I run PBE calculations in SIESTA 5.4.2 for 9 crystals of space group Cmmm, and the table shows the resulting volume per atom and density. I include the mean atomic mass for comparison, but it comes straight from the formula, not from the calculations.

| crystal | mean atomic mass (u) | volume per atom (Å³) | density (g/cm³) |
|---|---|---|---|
| TaNb3N4 | 64 | 10.9 | 9.8 |
| Lu2Co3Ru3B4 | 73 | 12.0 | 10.1 |
| Ni3Pt | 93 | 12.3 | 12.5 |
| SrCu2O3 | 44 | 13.9 | 5.2 |
| HfPbO4 | 75 | 14.0 | 8.9 |
| Ti6TaNbSi8 | 49 | 15.1 | 5.4 |
| Mg4TeSeS2 | 46 | 21.4 | 3.6 |
| MoSnS4 | 57 | 22.0 | 4.3 |
| GaIn7 | 109 | 26.9 | 6.7 |

- Ni3Pt has the highest density in the table, 12.5 g/cm³, and Mg4TeSeS2 the lowest, 3.6 g/cm³.
- I see a tendency for the density to be higher in crystals whose mean atomic mass is higher.
- Against this tendency, GaIn7 has a higher mean atomic mass than Lu2Co3Ru3B4 (109 u against 73 u) and yet a lower density (6.7 g/cm³ against 10.1 g/cm³).
- Although GaIn7 has heavier atoms than Lu2Co3Ru3B4, it is the less dense of the two. Its volume per atom is 26.9 Å³ compared with 12.0 Å³, and that outweighs the extra mass.